## Log entry: formation energy, band gap, volume per atom and density of crystals of four elements

The table holds 13 crystals of four elements with their formation energy, band gap, volume per atom and density, all calculated with r2SCAN+rVV10 using the unnamed plane-wave code.

| crystal | structure | formation energy (eV/atom) | band gap (eV) | volume per atom (Å³) | density (g/cm³) |
|---|---|---|---|---|---|
| YScAl2O6 | R3 | -3.5142 | 5.068 | 10.50 | 4.487 |
| K3NaTe2O8 | P-3m1 | -1.5498 | 3.250 | 16.85 | 3.686 |
| BaTi2PbO6 | Imm2 | -3.0464 | 2.566 | 12.62 | 7.054 |
| Sr2MgMoO6 | I4/m | -2.9631 | 2.566 | 12.17 | 5.340 |
| ZrTi2Pb3O9 | Pmm2 | -2.6500 | 2.430 | 13.34 | 7.907 |
| Ti3SnPb2O9 | P-3m1 | -2.5340 | 1.594 | 12.03 | 7.553 |
| HfGeSn2O8 | Pmm2 | -2.1785 | 1.525 | 10.89 | 7.835 |
| Pd2SiGeS6 | Cm | -0.5962 | 1.353 | 21.08 | 3.985 |
| MgZn2Cd3O6 | P31m | -1.5846 | 0.715 | 13.79 | 5.904 |
| In2NiCu7Ag2 | Pmm2 | 0.0764 | 0.000 | 13.73 | 9.565 |
| Pb3BPO3 | P6_3/mmc | -1.2373 | 0.000 | 17.96 | 8.222 |
| In8WSe6S | P3m1 | -0.3323 | 0.000 | 27.97 | 5.968 |
| LaYCu2Sb4 | P4mm | -0.7837 | 0.000 | 23.63 | 7.397 |

In8WSe6S has the largest volume per atom in the table (27.97 Å³), and YScAl2O6 has the smallest volume per atom (10.50 Å³). The formation energy and the volume per atom tend to rise together in this table, although a few rows break the pattern.

HfGeSn2O8 and BaTi2PbO6 do not fit the trend: formation energy -2.1785 eV/atom against -3.0464 eV/atom, yet volume per atom 10.89 Å³ against 12.62 Å³, so the volume per atom of HfGeSn2O8 is smaller. I split the table: the 9 crystals that contain oxygen average 13.35 Å³ in volume per atom, the remaining ones 21.60 Å³.